For each of 8 point defects in crystals that contain arsenic, we calculated the outward shift of the neighbours and maximum shift of a host atom with r2SCAN, using VASP 6.6.1.

| crystal | crystal structure | defect | mean outward shift of neighbours (Å) | max. shift of a host atom (Å) |
|---|---|---|---|---|
| Ga3In3As5P | Pmm2 | In vacancy (next to 2 As and 2 P), cell of 23 atoms | -0.32 | 0.511 |
| Ga2In3As2P3 | R3m | As vacancy (next to 3 Ga and 1 In), cell of 29 atoms | -0.16 | 0.686 |
| AlInSbAs | P3m1 | In vacancy (next to 4 As), cell of 35 atoms | -0.19 | 0.280 |
| PtSbAs | P2_13 | As-on-Pt antisite, cell of 48 atoms | 0.11 | 0.125 |
| GaAs | zinc blende | Ga vacancy, cell of 31 atoms | -0.14 | 0.140 |
| GaIn4Sb3As2 | R3m | In vacancy (next to 1 As and 3 Sb), cell of 29 atoms | -0.46 | 0.536 |
| Ta2Nb4AsP5 | Cm | Nb vacancy (site 4 of 4), cell of 35 atoms | -0.04 | 0.082 |
| AlIn4As5 | R3m | In vacancy (site 1 of 4), cell of 29 atoms | -0.26 | 0.311 |

Sorting the table by maximum shift of a host atom shows the outward shift of the neighbours mostly decreasing as the maximum shift of a host atom increases. The trend has exceptions. The As vacancy in Ga2In3As2P3 has a larger maximum shift of a host atom than the In vacancy in Ga3In3As5P (0.686 Å against 0.511 Å), yet its outward shift of the neighbours, -0.16 Å, is larger than that of the In vacancy in Ga3In3As5P, -0.32 Å. The As vacancy in Ga2In3As2P3 has the largest maximum shift of a host atom in the set, at 0.686 Å, while the smallest maximum shift of a host atom belongs to the Nb vacancy in Ta2Nb4AsP5, at 0.082 Å. If we split the table into crystals that contain indium and those that do not, the 5 in the first group have a mean maximum shift of a host atom of 0.465 Å and the rest a mean of 0.116 Å.